## Calculated electron affinity and minimum direct gap of films that contain gallium

The table gives calculated values for 11 films that contain gallium. It shows the electron affinity and minimum direct gap. We used HSE06@PBE in GPAW for all of them. Before these calculations, the structures had been relaxed with a different method, PBEsol.

| crystal | crystal structure | film | electron affinity (eV) | minimum direct gap (eV) |
|---|---|---|---|---|
| Al4GaAs5(100) | Imm2 | 8.0 Å | 3.918 | 1.772 |
| Al2GaInP4(010) | Cm | 7.9 Å | 3.915 | 2.390 |
| GaIn2AsP2(010) | Imm2 | 12.3 Å | 3.766 | 1.577 |
| AlGa4As5(100) | Imm2 | 8.1 Å | 3.774 | 1.636 |
| Ga2S3(010) | Cc | 12.8 Å | 3.857 | 2.758 |
| AlGaInAs3(100) | – | 8 Å, As at the surface | 3.753 | 1.779 |
| Al2GaN3(100) | Cmc2_1 | 14.1 Å | 2.716 | 4.078 |
| GaInO3(0001) | R-3 | 4.7 Å | 3.670 | 2.958 |
| Al2GaAs3(010) | Imm2 | 6.0 Å | 4.685 | 1.370 |
| LiGaO2(11-20) | R-3m | 8.7 Å | 2.991 | 4.290 |
| GaP(11-20) | wurtzite | 9.6 Å | 3.635 | 2.580 |

The electron affinity is largest for Al2GaAs3(010), at 4.685 eV. It is smallest for Al2GaN3(100), at 2.716 eV. The electron affinity and the minimum direct gap tend to move in opposite directions. A crystal with a larger electron affinity usually has a smaller minimum direct gap.

Al2GaInP4(010) and GaIn2AsP2(010) go against this trend. The electron affinity of Al2GaInP4(010) is larger (3.915 eV against 3.766 eV). But its minimum direct gap is larger (2.390 eV against 1.577 eV). Ga2S3(010) and AlGaInAs3(100) are also an exception. Ga2S3(010) has the larger electron affinity (3.857 eV against 3.753 eV), but its minimum direct gap is larger (2.758 eV against 1.779 eV).